**Crystals of two elements, calculated electron–phonon coupling constant and density**

The following table contains calculated electron–phonon coupling constant and density for 8 crystals of two elements. The calculations used r2SCAN as implemented in the unnamed code. The mean atomic mass is determined by the formula and requires no calculation.

| crystal | structure | mean atomic mass (u) | electron–phonon coupling λ | density (g/cm³) |
|---|---|---|---|---|
| TaPt | P4/mmm | 188.0 | 0.335 | 19.37 |
| TaPd3 | P6_3/mmc | 125.1 | 0.377 | 13.65 |
| PdSn2 | fluorite | 114.6 | 0.450 | 8.39 |
| RhSn2 | fluorite | 113.4 | 0.469 | 8.84 |
| InAg5 | P-62m | 109.0 | 0.213 | 10.09 |
| NbPd2 | Immm | 101.9 | 0.400 | 10.87 |
| Ti3In | Pm-3n | 64.6 | 0.593 | 5.99 |
| TiN | rock salt | 30.9 | 0.761 | 5.42 |

The largest and smallest values of the electron–phonon coupling constant are those of TiN (0.761) and InAg5 (0.213). Crystals with a higher density generally have a smaller electron–phonon coupling constant. TaPd3 departs from this tendency: its density is higher than that of InAg5 (13.65 g/cm³ against 10.09 g/cm³), yet its electron–phonon coupling constant is larger (0.377 against 0.213).